# Computed minimum optical phonon frequency, maximum zone-centre phonon frequency without LO shift and mean nearest-neighbour distance for crystals of space group P4mm

You'll find 9 crystals of space group P4mm listed below together with their minimum optical phonon frequency, maximum zone-centre phonon frequency without LO shift and mean nearest-neighbour distance, each calculated with SevenNet-l3i5 using SevenNet 0.13.0.

| crystal | min. optical phonon at Γ (cm⁻¹) | max. phonon at Γ, no LO shift (cm⁻¹) | mean nearest-neighbour distance (Å) |
|---|---|---|---|
| CuPtIrRu | 74.8 | 212.6 | 2.68 |
| Sr2Au2SeSF2 | -94.6 | 281.6 | 2.64 |
| CoNiPtRu3 | 65.8 | 252.8 | 2.57 |
| CaPd2AsP | 62.9 | 328.8 | 2.53 |
| Co8Sb3As | -38.0 | 261.9 | 2.45 |
| HfNbPb2O6 | -62.3 | 671.9 | 2.16 |
| ZrNbPb2O6 | -59.2 | 633.4 | 2.14 |
| ZrSnO3 | -121.9 | 575.1 | 2.12 |
| Ti2SnPb3O9 | 15.8 | 884.0 | 2.04 |

In most cases a larger mean nearest-neighbour distance goes with a lower maximum zone-centre phonon frequency without LO shift, although there are exceptions. There are exceptions, such as HfNbPb2O6 compared with ZrSnO3. The mean nearest-neighbour distance is larger for HfNbPb2O6, at 2.16 Å rather than 2.12 Å, and yet the maximum zone-centre phonon frequency without LO shift is higher, at 671.9 cm⁻¹ rather than 575.1 cm⁻¹. CuPtIrRu has the largest mean nearest-neighbour distance in the table, at 2.68 Å, and Ti2SnPb3O9 the smallest, at 2.04 Å. Any negative value in the phonon frequency column should be read as an imaginary frequency. That tells us the structure is not stable as it stands.